Using UPET and PET-OMAD-S, we calculated the density and volume per atom for 16 crystals of space group C2, and the table shows the results. The average atomic mass comes from the chemical formula rather than from the calculations.

```
crystal        mean atomic mass (u)  density (g/cm³)  volume per atom (Å³)
Al4GaInAs2P4                  47.18             3.57                 21.94
YScSi2O7                      27.46             3.76                 12.11
SiGeSn2Se4S4                  65.19             4.06                 26.67
Cd2Sn2As3P                    89.75             5.48                 27.20
Ga4Cu2P2Se3S                  61.41             4.99                 20.43
NaLiTaNbO6                    39.98             5.13                 12.94
TaNbP2                        83.95             8.99                 15.51
In3Cu7                        78.93             9.19                 14.26
Zr2HfO6                       50.77             3.41                 24.71
Ti2WSi5Ge                     54.74             6.56                 13.85
Cd2As3P                       80.09             5.56                 23.94
Al2B3N5                       15.64             3.45                  7.53
V2ZnO6                        29.25             3.58                 13.59
LiScAs2O7                     28.52             3.75                 12.64
Nb2Pb3O8                      71.95             7.57                 15.78
Li2In4Bi2SeS3                 88.86             5.38                 27.44
```

Here mean atomic mass and volume per atom go hand in hand. Where the mean atomic mass is higher, the volume per atom is usually larger too. Not every crystal fits. TaNbP2 has a mean atomic mass of 83.95 u and Zr2HfO6 one of 50.77 u, so the mean atomic mass of TaNbP2 is higher. Yet the volume per atom of TaNbP2 is smaller: 15.51 Å³ against 24.71 Å³. In3Cu7 and Cd2As3P have nearly the same mean atomic mass, 78.93 u and 80.09 u, but clearly different volumes per atom: 14.26 Å³ against 23.94 Å³.